This table covers 10 indium vacancies in crystals that contain nitrogen. Its columns hold the defect formation energy, outward shift of the neighbours and maximum shift of a host atom, which we obtain from MACE-MPA-0+D3(BJ) calculations in MACE 0.3.16.

| crystal | crystal structure | defect | defect formation energy (eV) | mean outward shift of neighbours (Å) | max. shift of a host atom (Å) |
|---|---|---|---|---|---|
| ScAl2In3N6 | P3m1 | In vacancy (site 3 of 3), cell of 35 atoms | 5.8 | 0.1 | 0.15 |
| AlGaIn6N8 | P3m1 | In vacancy (site 2 of 2), cell of 31 atoms | 5.6 | 0.1 | 0.16 |
| Ga2In3N5 | R3m | In vacancy (site 3 of 3), cell of 29 atoms | 5.6 | 0.0 | 0.18 |
| AlGaInN3 | Imm2 | In vacancy, cell of 29 atoms | 5.6 | 0.0 | 0.18 |
| InAlN2 | P3m1 | In vacancy (site 1 of 3), cell of 35 atoms | 5.5 | -0.1 | 0.13 |
| Al3GaIn2N6 | Cm | In vacancy (site 2 of 2), cell of 35 atoms | 5.5 | 0.0 | 0.13 |
| Ga2InN3 | P6_3mc | In vacancy, cell of 35 atoms | 5.3 | 0.0 | 0.21 |
| ScInN2 | Amm2 | In vacancy (site 2 of 3), cell of 23 atoms | 3.6 | 0.1 | 0.17 |
| Sc3AlIn2N6 | P4mm | In vacancy (site 2 of 2), cell of 47 atoms | 3.2 | 0.0 | 0.17 |
| YSc2InN4 | P4mm | In vacancy, cell of 31 atoms | 3.0 | 0.1 | 0.15 |

In this table, the maximum shift of a host atom and the defect formation energy show no clear relation. On average, the defect formation energy is 3.9 eV for the 4 crystals that contain scandium and 5.5 eV for the others. The defect formation energy ranges from 3.0 eV for the In vacancy in YSc2InN4 to 5.8 eV for the In vacancy in ScAl2In3N6.